Let's look at 11 crystals of space group R-3m that contain chlorine. We use VASP with r2SCAN to calculate their band gaps, and the table sums them up. We don't compute the mean atomic mass. It follows directly from the chemical formula.

```json
[
  {"crystal": "KICl2", "band gap (eV)": 2.4, "mean atomic mass (u)": 59},
  {"crystal": "K2LiLuCl6", "band gap (eV)": 5.7, "mean atomic mass (u)": 47},
  {"crystal": "K3NaCrCl6", "band gap (eV)": 0.0, "mean atomic mass (u)": 37},
  {"crystal": "Li5NCl2", "band gap (eV)": 2.5, "mean atomic mass (u)": 15},
  {"crystal": "Sr2NCl", "band gap (eV)": 2.2, "mean atomic mass (u)": 56},
  {"crystal": "CsICl2", "band gap (eV)": 2.6, "mean atomic mass (u)": 83},
  {"crystal": "Ba2AsCl", "band gap (eV)": 1.4, "mean atomic mass (u)": 96},
  {"crystal": "Mg2NCl", "band gap (eV)": 3.1, "mean atomic mass (u)": 25},
  {"crystal": "Rb2LiLuCl6", "band gap (eV)": 5.9, "mean atomic mass (u)": 57},
  {"crystal": "RbICl2", "band gap (eV)": 2.4, "mean atomic mass (u)": 71},
  {"crystal": "Rb2LiInCl6", "band gap (eV)": 4.0, "mean atomic mass (u)": 51}
]
```

Of all these crystals, K3NaCrCl6 shows the smallest band gap at 0.0 eV, while Rb2LiLuCl6 reaches 5.9 eV, the largest band gap here. Knowing the band gap of a crystal here tells us little about its mean atomic mass. If we split the table, the 4 crystals that contain lithium average 4.5 eV in band gap, while the rest average 2.0 eV.